Table of volume per atom and density for crystals of four elements

For 14 crystals of four elements I calculated the volume per atom and density with PBEsol, running the calculations in VASP. The results are in the table that follows.

```
crystal	structure	volume per atom (Å³)	density (g/cm³)
In2CuAuSn6	C2	23.909	8.4
TaVP2O10	Cm	12.261	4.4
Hg4TeSeS2	P-4m2	28.537	7.8
MnFeW2Si4	Pmc2_1	12.969	9.5
Rb2YCuCl6	Fm-3m	26.274	3.4
GaB3As2N2	R3m	11.194	5.2
Lu2NiPtSb2	R3m	21.008	11.2
Eu2ZrTiO6	P4/mmm	12.903	6.9
TiSnP2N6	Imm2	13.332	3.9
TiTaV2Si4	Pmm2	14.014	6.6
TaNb2VS10	Cm	23.066	3.8
TiCrAlC	P3m1	12.070	4.8
SrGeTeO6	P312	13.537	5.2
AlCuSn2O6	Pmm2	11.614	6.1
```

The largest volume per atom in the table belongs to Hg4TeSeS2, at 28.537 Å³, and the smallest to GaB3As2N2, at 11.194 Å³. There is no clear tendency linking the densities and the volumes per atom of these crystals. Mean atomic mass divided by volume per atom gives the density. In units of u and Å³ this ratio must be multiplied by 1.6605 to give g/cm³. Of the crystals in the table, 4 contain oxygen. Their mean volume per atom is 12.579 Å³, while the others average 18.637 Å³.